## Results for crystals of space group P4/nmm: basal-plane thermal expansion coefficient at 300 K, mean nearest-neighbour distance and Poisson's ratio

This table holds calculated basal-plane thermal expansion coefficient at 300 K, mean nearest-neighbour distance and Poisson's ratio for 10 crystals of space group P4/nmm. The calculations used PBEsol and were run in Quantum ESPRESSO.

```
crystal,basal-plane thermal expansion coefficient at 300 K (×10⁻⁶/K),mean nearest-neighbour distance (Å),Poisson's ratio
NaLiSe,33.86,2.69,0.233
CsLiSe,31.82,2.95,0.238
RbLiSe,29.45,2.90,0.248
KLiSe,29.20,2.85,0.244
KLiTe,28.96,3.05,0.254
SrClF,26.07,2.67,0.289
LiBeAs,16.59,2.42,0.232
LiBeP,16.57,2.33,0.216
ZrSiO,10.67,2.23,0.233
HfSiS,7.48,2.58,0.217
```

In this set, SrClF has the highest Poisson's ratio and LiBeP the lowest Poisson's ratio, with values of 0.289 and 0.216. Where the mean nearest-neighbour distance is larger, the Poisson's ratio is mostly higher too. The tendency does not hold for CsLiSe and SrClF. With 2.95 Å against 2.67 Å, CsLiSe has the larger mean nearest-neighbour distance, but its Poisson's ratio, 0.238, is lower than that of SrClF, 0.289. A pair with almost equal mean nearest-neighbour distance is NaLiSe and SrClF, at 2.69 Å and 2.67 Å. Their Poisson's ratio differs clearly, at 0.233 and 0.289. Along NaLiSe 0.233, KLiSe 0.244, RbLiSe 0.248, CsLiSe 0.238, where one element moves down its group, the Poisson's ratio follows no steady trend.